### Results for films with (0001) faces: surface energy, work function and density of states near the Fermi level

Calculations with PBEsol in VASP gave the surface energy, work function and density of states near the Fermi level of the 10 films with (0001) faces shown below.

| crystal | crystal structure | film | surface energy (J/m²) | work function (eV) | DOS within 0.2 eV of the Fermi level (states/eV per atom) |
|---|---|---|---|---|---|
| Re(0001) | hcp | 11.1 Å | 3.048 | 5.04 | 0.827 |
| Ir3W(0001) | P6_3/mmc | 8.8 Å | 2.975 | 5.44 | 0.735 |
| TaSi2(0001) | P6_222 | 6.6 Å | 2.597 | 4.29 | 0.846 |
| Co(0001) | hcp | 7.9 Å | 2.511 | 5.08 | 0.820 |
| PtIr3(0001) | P6_3/mmc | 4.5 Å | 2.155 | 5.57 | 1.335 |
| Ti(0001) | P6/mmm | 12.1 Å | 2.037 | 3.38 | 0.974 |
| Al3Ni2(0001) | R-3m | 9.9 Å | 1.187 | 4.34 | 0.464 |
| Cu3Sn(0001) | P6_3/mmc | 6.4 Å | 1.149 | 4.64 | 0.388 |
| La(0001) | P6_3/mmc | 14.7 Å | 0.768 | 3.27 | 1.585 |
| Na(0001) | hcp | 6.2 Å | 0.215 | 3.03 | 0.480 |

Sorting by surface energy gives no consistent order in density of states near the Fermi level. No crystal in the table exceeds the density of states near the Fermi level of La(0001), which is 1.585 states/eV per atom. None falls below that of Cu3Sn(0001), which is 0.388 states/eV per atom.